## Band gap, density, effective hole mass and volume per atom of crystals that contain titanium

Below are band gap, density, effective hole mass and volume per atom for 10 crystals that contain titanium. All numbers come from PBEsol calculations run in CP2K.

```
crystal             band gap (eV)  density (g/cm³)  hole mass (mₑ)  volume per atom (Å³)
HfTiO4 (R-3m)               1.556             8.16            0.64                 9.848
NaLaTiO4 (I4mm)             2.177             5.06            0.95                12.832
Ba2SrTi3O9 (P-3m1)          1.697             5.76            1.07                12.500
KLaTi2O6 (Fm-3m)            1.662             5.20            1.17                11.803
Ca2ZrTiO6 (Fm-3m)           2.405             4.14            1.20                12.650
BaCaTi2O6 (P4mm)            1.721             5.03            1.31                12.194
LuScTi2O7 (C2/m)            3.639             4.78            1.34                13.504
LuScTi2O7 (C2/c)            3.540             4.77            1.41                13.527
TiO2 (Pbcn)                 2.618             4.33            1.48                10.216
TiGeO4 (P2_1/c)             1.376             5.05            1.77                10.106
```

In general, the effective hole mass falls as the density rises, with a few departures. Not every pair fits. TiGeO4 has 5.05 g/cm³ for the density and Ca2ZrTiO6 has 4.14 g/cm³, but the effective hole mass of TiGeO4 (1.77 mₑ) is larger than that of Ca2ZrTiO6 (1.20 mₑ). Between HfTiO4 (0.64 mₑ) and TiGeO4 (1.77 mₑ) lies the whole spread of effective hole mass in this table.

Whether each crystal can actually be made is not settled by these calculations. Some are only on paper.